# Calculated densities of states near the Fermi level of crystals that contain nitrogen

The following values of densities of states near the Fermi level were obtained from LDA calculations in CP2K 2026.2 for 14 crystals that contain nitrogen. The crystal structures had been relaxed with PBEsol before these calculations. Unlike the other columns, the mean atomic mass is not calculated but taken from the formula.

```
crystal       structure  mean atomic mass (u)  DOS within 0.2 eV of the Fermi level (states/eV per atom)
Cr6Cu2CN          Fm-3m                  46.5                                                      1.355
MoN         zinc blende                  55.0                                                      1.007
Ti4CN             I-4m2                  36.2                                                      0.532
Zr2Ti2VN5          Imm2                  39.9                                                      0.522
KVCuN2            P-4m2                  36.3                                                      0.468
MoN           NiAs type                  55.0                                                      0.454
NaVCuN2           P-4m2                  33.1                                                      0.413
MoN            P6_3/mmc                  55.0                                                      0.383
ZrTi2N3          I4/mmm                  38.2                                                      0.369
TiMoCN             P3m1                  42.5                                                      0.360
Ti2CN              R-3m                  30.4                                                      0.329
Zr4CN3             Pmmm                  52.4                                                      0.310
AlGa3As2N2         Cmm2                  51.8                                                      0.133
YSc2N3            P-3m1                  36.8                                                      0.032
```

The density of states near the Fermi level ranges from 0.032 states/eV per atom for YSc2N3 to 1.355 states/eV per atom for Cr6Cu2CN. Knowing the mean atomic mass of a crystal in this table gives no clear indication of its density of states near the Fermi level. For the 3 crystals that contain copper, the density of states near the Fermi level averages 0.745 states/eV per atom. The other crystals average 0.403 states/eV per atom.